Table of density and formation energy for crystals of space group I4/mmm

Calculated values of the density and formation energy for 11 crystals of space group I4/mmm are collected in the table. The calculations used MS2 in VASP.

```
crystal	density (g/cm³)	formation energy (eV/atom)
K2SrSb2O7	5.04	-2.0178
Rb2CdCl4	3.17	-1.7002
Rb2CdI4	4.08	-1.2397
Sb2SeO2	7.14	-0.9639
ThRu2Si2	9.64	-0.8339
NbGe2	8.31	-0.3837
ThRu2Sn2	10.58	-0.3662
AlRe2	15.73	-0.2595
CaCd2	5.87	-0.2398
P2SeO2	4.64	-0.2126
CaLi2	1.10	0.0057
```

CaLi2 has the highest formation energy in the table, 0.0057 eV/atom, and K2SrSb2O7 the lowest, -2.0178 eV/atom. For these crystals, the density does not follow the formation energy in any clear way.